Table of calculated elastic constant C13, maximum zone-centre phonon frequency without LO shift, elastic constant C12 and density: crystals that contain sodium

Below are 10 crystals that contain sodium, each with its elastic constant C13, maximum zone-centre phonon frequency without LO shift, elastic constant C12 and density as calculated with MACE-MPA-0 in MACE 0.3.16.

```
crystal	structure	C13 (GPa)	max. phonon at Γ, no LO shift (cm⁻¹)	C12 (GPa)	density (g/cm³)
Na3Ag3I2O2	P-4m2	33	368.73	33	5.488
NaLiNi4O6	P-3m1	74	440.06	120	5.187
Na7AgO4	R-3m	25	479.40	31	2.204
Na2CdSnO4	P-6m2	31	612.84	89	4.585
Na4Tl2SeC	R-3m	11	193.09	29	4.982
Na2MgSi2O6	R-3	15	1019.71	32	2.697
Na3AsH6O7	R3	26	3155.40	25	2.555
Na2NbSbO6	P4/mmm	66	826.56	64	4.682
Na3AgO2	R-3m	25	467.50	31	2.802
NaReO4	I4_1/amd	29	970.67	9	4.312
```

The table shows a tendency for the density to decrease as the maximum zone-centre phonon frequency without LO shift increases. Na2NbSbO6 departs from this tendency: its maximum zone-centre phonon frequency without LO shift is higher than that of Na3AgO2 (826.56 cm⁻¹ against 467.50 cm⁻¹), yet its density is higher (4.682 g/cm³ against 2.802 g/cm³).